Calculations with VASP 6.6.1 at the PBE level furnish the net spin moment per atom and mean nearest-neighbour distance of the 11 crystals that contain neodymium collected in the following table. The column giving the mean atomic mass is derived from the formula, not from the calculations.

```
crystal      structure  net moment per atom (μB)  mean nearest-neighbour distance (Å)  mean atomic mass (u)
NdY2ClO4        P4/mmm                     0.373                                 2.38                  52.7
NdFeCuSi3        P-6m2                     0.522                                 2.53                  58.0
NdFeAgSi3        P-6m2                     0.569                                 2.58                  65.4
NdYO3             P3m1                     0.600                                 2.32                  56.2
LiNd2AgP4        P-4m2                     0.734                                 2.70                  65.9
NaNdS2            R-3m                     0.750                                 2.86                  57.8
LiNd2AgBi4       P-4m2                     0.828                                 3.12                 154.9
NdMn6Si5Ge        P6mm                     1.018                                 2.47                  52.8
Nd2SbO2         I4/mmm                     1.222                                 2.56                  88.4
NdY               R-3m                     1.962                                 3.61                 116.6
Nd3Tl       Cu3Au type                     2.929                                 3.53                 159.3
```

No crystal in the table exceeds NdY in mean nearest-neighbour distance (3.61 Å), and none falls below NdYO3 (2.32 Å). A higher mean atomic mass tends to accompany a larger mean nearest-neighbour distance in this table. Compare Nd2SbO2 with NaNdS2: the mean atomic mass is higher for Nd2SbO2 (88.4 u, against 57.8 u), whereas the mean nearest-neighbour distance is smaller (2.56 Å, against 2.86 Å).